For 10 crystals that contain tin I calculated the maximum zone-centre phonon frequency without LO shift and volume per atom with PBEsol in VASP 6.6.1. The results are in the table that follows.

```
crystal            max. phonon at Γ, no LO shift (cm⁻¹)  volume per atom (Å³)
KSnBi (P6_3mc)                                      152                 37.74
SnPb2Te2Se (Imm2)                                   116                 30.94
GeSn (P-3m1)                                        228                 28.64
SnPb3S4 (Pm-3m)                                     132                 25.28
AgSn2 (fluorite)                                    120                 24.81
CoRuSn4 (P4/mmm)                                    190                 20.05
Co2NiSn (P4/mmm)                                    273                 12.40
ZnCdGeSnO6 (R3)                                     634                 11.45
Si7SnC8 (R3m)                                       942                 11.01
SnSiO4 (Pnc2)                                       803                  9.80
```

I find the largest volume per atom for KSnBi, 37.74 Å³, and the smallest volume per atom for SnSiO4, 9.80 Å³. I see a tendency for the volume per atom to run against the maximum zone-centre phonon frequency without LO shift: where the maximum zone-centre phonon frequency without LO shift is higher, the volume per atom is mostly smaller. I find that KSnBi and AgSn2 break the tendency. KSnBi has the higher maximum zone-centre phonon frequency without LO shift (152 cm⁻¹ to 120 cm⁻¹), while its volume per atom, 37.74 Å³, is larger than that of AgSn2, 24.81 Å³.